Below are the gap between filled and empty levels and maximum atomic spin moment of 6 point defects in crystals that contain silicon, all calculated with PBEsol+D3(BJ) in GPAW 26.7.0. Relaxation of the structures was done earlier, with r2SCAN.

```
crystal  crystal structure                                      defect  gap between filled and empty levels (eV)  max. spin moment of an atom (μB)
Si5GeN8                I-4                                      10% Al                                       0.0                             0.033
SiC            zinc blende                  Mg-doped, cell of 54 atoms                                       0.0                             0.110
SiO2                P3_221                   N-doped, cell of 27 atoms                                       0.7                             0.283
Mg2SiO4              P-3m1                   F-doped, cell of 42 atoms                                       0.6                             0.292
SnSiO4                Cmmm                                     12.5% N                                       0.7                             0.315
Si3GeO8                 C2  Si vacancy (site 1 of 2), cell of 23 atoms                                       1.1                             0.595
```

Crystals with a larger gap between filled and empty levels mostly have a larger maximum atomic spin moment as well, though not in every case. Against this, N-doped SiO2 has a larger gap between filled and empty levels than F-doped Mg2SiO4 (0.7 eV against 0.6 eV), while its maximum atomic spin moment is smaller: 0.283 μB against 0.292 μB.